For 9 point defects in crystals that contain rhenium I ran r2SCAN calculations in GPAW. The table gives the resulting density of states near the Fermi level and change in volume per atom.

```
crystal     crystal structure                      defect  DOS within 0.4 eV of the Fermi level (states/eV per atom)  change in volume (%)
ReMo3                  P4/mmm                    16.7% Ta                                                      0.655                  1.58
HfReSi                  P-62m                    16.7% Ga                                                      0.361                  0.83
ReB2                 P6_3/mmc                      25% Mo                                                      0.257                  1.10
ReW                      Cmmm                      25% Mn                                                      0.669                 −2.17
Ti2ReB2                P4/mbm                       25% F                                                      0.267                  3.92
NbReSi                  P-62m                    16.7% Ge                                                      0.569                  1.47
ReMoTe2S2                Imm2                       25% P                                                      0.507                  0.08
RuRe2B2                P4/mbm                       25% W                                                      0.501                  0.98
Re3MoTe4S4                R3m  Br-doped, cell of 24 atoms                                                      0.188                  0.57
```

Sorting by change in volume per atom gives no clear order in the density of states near the Fermi level. ReW with 25% Mn has the highest density of states near the Fermi level in the table, 0.669 states/eV per atom. Br-doped Re3MoTe4S4 has the lowest, 0.188 states/eV per atom.